### Mean nearest-neighbour distance, elastic constant C33, elastic constant C11 and elastic constant C12 of crystals that contain sulfur

This page collects mean nearest-neighbour distance, elastic constant C33, elastic constant C11 and elastic constant C12 for 8 crystals that contain sulfur. All values come from rVV10 calculations in the unnamed plane-wave code.

\begin{tabular}{lrrrrr}
\hline
crystal & structure & mean nearest-neighbour distance (Å) & C33 (GPa) & C11 (GPa) & C12 (GPa) \\
\hline
Si2SeS3 & P-3m1 & 2.368 & 36.8 & 171.7 & 41.5 \\
PtS2 & CdI2 type & 2.434 & 34.6 & 193.9 & 58.2 \\
GeBi2Te2S2 & R3m & 2.894 & 39.4 & 68.2 & 29.2 \\
In2SeS & R3m & 2.635 & 38.5 & 65.9 & 22.4 \\
MoSnSeS3 & P3m1 & 2.560 & 44.0 & 125.7 & 32.7 \\
NbFeS4 & P-6m2 & 2.406 & 56.7 & 146.8 & 47.5 \\
CrGa2S4 & P-3m1 & 2.349 & 61.5 & 61.7 & 43.9 \\
In4TeSeS2 & P3m1 & 2.689 & 37.4 & 60.2 & 21.9 \\
\hline
\end{tabular}

In most cases, a higher elastic constant C12 goes together with a smaller mean nearest-neighbour distance. The tendency does not hold for PtS2 and Si2SeS3. With 58.2 GPa against 41.5 GPa, PtS2 has the higher elastic constant C12, yet its mean nearest-neighbour distance (2.434 Å) is larger than that of Si2SeS3 (2.368 Å). Of all crystals in the table, GeBi2Te2S2 has the largest mean nearest-neighbour distance (2.894 Å) and CrGa2S4 the smallest (2.349 Å).